Formation energy and density of states near the Fermi level for a set of crystals of space group Cm

The table below gives calculated values of the formation energy and density of states near the Fermi level for 14 crystals of space group Cm. All calculations used r2SCAN+rVV10 as implemented in the unnamed plane-wave code.

| crystal | formation energy (eV/atom) | DOS within 0.2 eV of the Fermi level (states/eV per atom) |
|---|---|---|
| Ni4SiGe3 | −0.291 | 0.341 |
| NbMoTe4 | −0.413 | 0.530 |
| TaMoSe4 | −0.834 | 0.505 |
| TiPdMoS6 | −0.882 | 0.176 |
| Co4SiGe3 | −0.155 | 0.463 |
| TaWMoS6 | −1.113 | 0.280 |
| TaFeSe4 | −0.540 | 0.244 |
| Ir4SiGe3 | −0.322 | 0.256 |
| Ti4SiGe3 | −0.504 | 0.718 |
| GaInSbN | −0.032 | 0.222 |
| TaSn2SeS5 | −0.746 | 0.204 |
| TaNbPdSe6 | −0.799 | 0.140 |
| NbMoSe4 | −0.864 | 0.516 |
| NbMoS4 | −1.171 | 0.429 |

Among the crystals listed, the highest density of states near the Fermi level is found for Ti4SiGe3, at 0.718 states/eV per atom, while TaNbPdSe6 has the lowest, at 0.140 states/eV per atom. Within this set, the density of states near the Fermi level shows no evident dependence on the formation energy. The density of states near the Fermi level grows steadily down the group: NbMoS4 0.429 states/eV per atom, NbMoSe4 0.516 states/eV per atom, NbMoTe4 0.530 states/eV per atom.

Not all of these crystals are necessarily accessible, since calculations of this kind do not address whether they can be made, and some exist only on paper.